**Table of maximum gap near the Fermi level and substitution energy for point defects in crystals that contain oxygen**

This table gives maximum gap near the Fermi level and substitution energy for 8 point defects in crystals that contain oxygen. The values are not measured. They were calculated with PBEsol, using CP2K.

| crystal | crystal structure | defect | max. gap near the Fermi level (eV) | substitution energy (eV) |
|---|---|---|---|---|
| GeO2 | P4_2/mnm | Al-doped, cell of 24 atoms | 1.87 | -2.2 |
| TiO2 | I4_1/amd | Pt-doped, cell of 30 atoms | 1.62 | 8.9 |
| Mg3ZnO4 | R-3m | H-doped, cell of 32 atoms | 3.43 | 6.1 |
| SnSiO4 | Cmmm | Zr-doped, +2% biaxial strain in the (001) plane, cell of 24 atoms | 2.01 | -5.5 |
| ZrSiO4 | I4_1/a | Hf-doped, cell of 24 atoms | 4.23 | -0.6 |
| YNbO4 | P2/c | Sc-doped, cell of 24 atoms | 3.27 | 0.9 |
| Sr2ZrHfO6 | I4/m | Cl-doped, cell of 40 atoms | 3.78 | 4.9 |
| NaLiNb2O6 | R3 | Ba-doped, cell of 40 atoms | 2.45 | -0.9 |

The largest maximum gap near the Fermi level in the table belongs to Hf-doped ZrSiO4 (4.23 eV), and the smallest to Pt-doped TiO2 (1.62 eV). Knowing the maximum gap near the Fermi level of a crystal in this table does not tell us much about its substitution energy.

Two conventions apply to the defect energies: the defects are neutral, and atoms are exchanged with the pure elements.